# Calculated lattice parameter a and density of crystals of space group P-6m2

The table below lists the calculated lattice parameter a and density of 11 crystals of space group P-6m2, obtained with PBEsol+SOC in VASP. Unlike the other columns, the mean atomic mass comes from the formula alone rather than from the calculations.

<table>
<tr><th>crystal</th><th>mean atomic mass (u)</th><th>a (Å)</th><th>density (g/cm³)</th></tr>
<tr><td>NbWC2</td><td>75.19</td><td>2.9613</td><td>11.5</td></tr>
<tr><td>HfNbC2</td><td>73.85</td><td>3.1156</td><td>10.1</td></tr>
<tr><td>Mo2SbAs</td><td>97.15</td><td>3.3934</td><td>9.2</td></tr>
<tr><td>Mo2AsN</td><td>70.21</td><td>3.0144</td><td>9.2</td></tr>
<tr><td>Mo2BAs</td><td>69.41</td><td>3.0823</td><td>8.7</td></tr>
<tr><td>Mo2AsP</td><td>74.45</td><td>3.2531</td><td>8.3</td></tr>
<tr><td>NbAlC2</td><td>35.98</td><td>3.0985</td><td>5.6</td></tr>
<tr><td>SiSn</td><td>73.40</td><td>4.2332</td><td>4.5</td></tr>
<tr><td>SiGe</td><td>50.36</td><td>3.9172</td><td>3.9</td></tr>
<tr><td>SiC</td><td>20.05</td><td>3.0679</td><td>3.1</td></tr>
<tr><td>Mg4As2Se</td><td>46.58</td><td>4.5018</td><td>2.9</td></tr>
</table>

Looking down the table, the crystals with a higher density mostly show a higher mean atomic mass as well. Not every crystal follows this pattern. Compare Mo2AsN and Mo2AsP, whose density values are 9.2 g/cm³ and 8.3 g/cm³, respectively. Although the density of Mo2AsN is higher, its mean atomic mass (70.21 u) is lower than that of Mo2AsP (74.45 u). Although the atoms of Mo2AsP are heavier than those of Mo2AsN, Mo2AsP is less dense. Its volume per atom of 14.94 Å³, compared with 12.62 Å³ for Mo2AsN, explains this fully, because density is mean atomic mass over volume per atom. Likewise, the density of Mo2BAs (8.7 g/cm³) is higher than that of SiSn (4.5 g/cm³), even though the mean atomic mass of Mo2BAs is lower: 69.41 u against 73.40 u. Comparing SiSn with Mo2BAs, the first has the heavier atoms and yet the lower density. This is entirely down to the larger volume per atom, 27.05 Å³ against 13.26 Å³, since density is mean atomic mass over volume per atom. The 3 crystals that contain silicon have a mean density of 3.8 g/cm³, compared with 8.2 g/cm³ for the rest.